# Density of states near the Fermi level and substitution energy across germanium-doped crystals

Here we give the density of states near the Fermi level and substitution energy for 11 germanium-doped crystals. These are calculated values, obtained with r2SCAN in VASP 6.6.1.

```
crystal      crystal structure                      defect  DOS within 0.4 eV of the Fermi level (states/eV per atom)  substitution energy (eV)
Nb3In                    Pm-3n  Ge-doped, cell of 32 atoms                                                      1.194                     -1.13
Fe                         fcc  Ge-doped, cell of 27 atoms                                                      0.833                     -0.51
LaIrSi3                   I4mm  Ge-doped, cell of 25 atoms                                                      0.287                      0.14
SrGa2Au2                  Cmme  Ge-doped, cell of 30 atoms                                                      0.396                      0.21
AlGa8Ni6                   R-3  Ge-doped, cell of 30 atoms                                                      0.262                      0.46
LiBi                    P4/mmm  Ge-doped, cell of 32 atoms                                                      0.337                      0.67
Al6Co3NiRu2               Pmmm  Ge-doped, cell of 24 atoms                                                      0.370                      0.94
AlAs                 NiAs type  Ge-doped, cell of 72 atoms                                                      0.211                      1.34
FeSi                 CsCl type  Ge-doped, cell of 32 atoms                                                      0.462                      1.40
B3PN2                     P3m1  Ge-doped, cell of 24 atoms                                                      0.061                      2.39
HfC                  rock salt  Ge-doped, cell of 32 atoms                                                      0.132                      3.54
```

Where the density of states near the Fermi level is higher, the substitution energy is usually lower. The rule does not hold for every pair. Although Ge-doped FeSi has the higher density of states near the Fermi level (0.462 states/eV per atom, compared with 0.287 states/eV per atom for Ge-doped LaIrSi3), its substitution energy of 1.40 eV is higher than the 0.14 eV of Ge-doped LaIrSi3. The same kind of exception appears for Ge-doped Al6Co3NiRu2 and Ge-doped AlGa8Ni6. With 0.370 states/eV per atom, Ge-doped Al6Co3NiRu2 has a higher density of states near the Fermi level than Ge-doped AlGa8Ni6, which has 0.262 states/eV per atom. Even so, the substitution energy of Ge-doped Al6Co3NiRu2 (0.94 eV) is higher than that of Ge-doped AlGa8Ni6 (0.46 eV). Ge-doped HfC has the highest substitution energy in the set, at 3.54 eV, while the lowest substitution energy belongs to Ge-doped Nb3In, at -1.13 eV.

The defect energies are given for neutral defects, with atoms exchanged with the pure elements.